Calculations with r2SCAN+rVV10, carried out in the unnamed plane-wave code, gave the defect formation energy and density of states near the Fermi level of 7 point defects in crystals that contain titanium shown in the table.

| crystal | crystal structure | defect | defect formation energy (eV) | DOS within 0.4 eV of the Fermi level (states/eV per atom) |
|---|---|---|---|---|
| TiCo6Mo | P-6m2 | Co vacancy (site 1 of 2), cell of 23 atoms | 2.0 | 0.99 |
| TiMo8 | I4/mmm | H interstitial, cell of 28 atoms | 0.0 | 0.52 |
| TiNbCN | P-6m2 | Nb vacancy (next to 5 C), cell of 35 atoms | 4.7 | 0.38 |
| TiMnSe3 | Cm | Ti vacancy, cell of 29 atoms | 3.2 | 0.36 |
| TiCrC2 | R-3m | Ti vacancy, cell of 27 atoms | 5.6 | 0.47 |
| Ti2MoSi6 | C222 | O interstitial, cell of 37 atoms | -0.5 | 0.29 |
| Ti2CoNi2Si4 | P3m1 | Ni vacancy (next to 5 Si and 3 Ti), cell of 35 atoms | 2.2 | 0.34 |

With 5.6 eV, the Ti vacancy in TiCrC2 showed the highest defect formation energy of all entries. At the other end, the defect formation energy of the O interstitial in Ti2MoSi6 was -0.5 eV. A comparison of the density of states near the Fermi level with the defect formation energy revealed no systematic connection for these crystals. A mean defect formation energy of 0.5 eV was found for the 3 crystals that contain molybdenum, against 3.9 eV for the others.